## Density of states near the Fermi level, work function and surface energy across films with (001) faces that contain niobium

We look at 15 films with (001) faces that contain niobium. Their density of states near the Fermi level, work function and surface energy were calculated with PBEsol. The code was Quantum ESPRESSO 7.5.

```
crystal           crystal structure    film  DOS within 0.2 eV of the Fermi level (states/eV per atom)  work function (eV)  surface energy (J/m²)
MgNb2O5(001)                   Cmcm  14.7 Å                                                      0.284                4.35                   0.71
Ta2NbC3(001)                   Cmcm   8.9 Å                                                      0.356                3.63                   1.83
Hf2NbN3(001)                   Immm  19.0 Å                                                      0.416                3.67                   2.97
NbPS(001)                      Immm  17.8 Å                                                      0.432                5.09                   1.42
Ti2NbCN2(001)                  Immm  13.7 Å                                                      0.440                3.28                   2.71
Nb2CN(001)                     Pmmn  12.5 Å                                                      0.449                3.50                   2.20
TiNbN2(001)                I4_1/amd  10.7 Å                                                      0.490                3.15                   1.44
Ti4NbN5(001)                   Immm   7.5 Å                                                      0.575                3.10                   3.01
Ti2Ta2Nb2C3(001)               C2/m  21.7 Å                                                      0.601                4.53                   2.72
Ta2NbSi3Ge3(001)                 C2   6.7 Å                                                      0.767                4.33                   2.32
Nb2W(001)                      Fmmm  13.7 Å                                                      0.917                4.57                   2.39
Nb(001)                         bcc   4.9 Å                                                      0.924                3.76                   2.49
NbIrSi(001)                    Pnma   3.6 Å                                                      1.056                4.26                   2.80
TiNbCu2(001)                   P2/m   8.8 Å                                                      1.155                4.54                   2.29
ZrNb(001)                    P2_1/m  17.0 Å                                                      1.353                3.45                   1.82
```

Sorting by density of states near the Fermi level gives no clear order in surface energy. The two look unrelated in this set. The density of states near the Fermi level ranges from 0.284 states/eV per atom for MgNb2O5(001) to 1.353 states/eV per atom for ZrNb(001). 5 crystals here contain nitrogen. Their mean density of states near the Fermi level is 0.474 states/eV per atom. For the others, it is 0.784 states/eV per atom. NbPS(001) and Ti2NbCN2(001) have nearly the same density of states near the Fermi level: 0.432 states/eV per atom and 0.440 states/eV per atom. Their surface energy differs clearly: 1.42 J/m² against 2.71 J/m².